Films with (0001) faces, density of states near the Fermi level and mean nearest-neighbour distance

The table holds 13 films with (0001) faces with their density of states near the Fermi level and mean nearest-neighbour distance, all calculated with PBEsol using the unnamed plane-wave code.

```json
[
  {"crystal": "Lu(0001)", "crystal structure": "hcp", "film": "13.4 Å", "DOS within 0.2 eV of the Fermi level (states/eV per atom)": 2.2, "mean nearest-neighbour distance (Å)": 3.310},
  {"crystal": "BaMo3Te3(0001)", "crystal structure": "P6_3/m", "film": "11.4 Å", "DOS within 0.2 eV of the Fermi level (states/eV per atom)": 0.6, "mean nearest-neighbour distance (Å)": 2.792},
  {"crystal": "Li2AgAu2(0001)", "crystal structure": "–", "film": "12 Å, Li at the surface", "DOS within 0.2 eV of the Fermi level (states/eV per atom)": 0.4, "mean nearest-neighbour distance (Å)": 2.653},
  {"crystal": "TaSiGe(0001)", "crystal structure": "–", "film": "9 Å, Si at the surface", "DOS within 0.2 eV of the Fermi level (states/eV per atom)": 0.6, "mean nearest-neighbour distance (Å)": 2.581},
  {"crystal": "CuRu(0001)", "crystal structure": "–", "film": "8 Å, Ru at the surface", "DOS within 0.2 eV of the Fermi level (states/eV per atom)": 1.4, "mean nearest-neighbour distance (Å)": 2.523},
  {"crystal": "CuRh(0001)", "crystal structure": "–", "film": "8 Å, Rh at the surface", "DOS within 0.2 eV of the Fermi level (states/eV per atom)": 1.0, "mean nearest-neighbour distance (Å)": 2.523},
  {"crystal": "HfNi3(0001)", "crystal structure": "R-3m", "film": "12.7 Å", "DOS within 0.2 eV of the Fermi level (states/eV per atom)": 0.4, "mean nearest-neighbour distance (Å)": 2.519},
  {"crystal": "Cu(0001)", "crystal structure": "–", "film": "8 Å, Cu at the surface", "DOS within 0.2 eV of the Fermi level (states/eV per atom)": 0.4, "mean nearest-neighbour distance (Å)": 2.502},
  {"crystal": "Li2AuP(0001)", "crystal structure": "P6_3/mmc", "film": "15.5 Å", "DOS within 0.2 eV of the Fermi level (states/eV per atom)": 0.1, "mean nearest-neighbour distance (Å)": 2.499},
  {"crystal": "Al4CoIr2(0001)", "crystal structure": "R-3m", "film": "13.3 Å", "DOS within 0.2 eV of the Fermi level (states/eV per atom)": 0.5, "mean nearest-neighbour distance (Å)": 2.485},
  {"crystal": "GaFe6Sn(0001)", "crystal structure": "–", "film": "8 Å, Ga at the surface", "DOS within 0.2 eV of the Fermi level (states/eV per atom)": 0.8, "mean nearest-neighbour distance (Å)": 2.478},
  {"crystal": "Fe3Ru2(0001)", "crystal structure": "–", "film": "10 Å, Ru at the surface", "DOS within 0.2 eV of the Fermi level (states/eV per atom)": 1.2, "mean nearest-neighbour distance (Å)": 2.398},
  {"crystal": "Ti2O3(0001)", "crystal structure": "R-3c", "film": "6.9 Å", "DOS within 0.2 eV of the Fermi level (states/eV per atom)": 1.2, "mean nearest-neighbour distance (Å)": 1.908}
]
```

The density of states near the Fermi level of Lu(0001), 2.2 states/eV per atom, is the highest density of states near the Fermi level here, while that of Li2AuP(0001), 0.1 states/eV per atom, is the lowest density of states near the Fermi level. The density of states near the Fermi level does not follow the mean nearest-neighbour distance in any obvious way here. The mean nearest-neighbour distance hardly separates CuRu(0001) from Li2AuP(0001) (2.523 Å against 2.499 Å), while the density of states near the Fermi level does: 1.4 states/eV per atom against 0.1 states/eV per atom.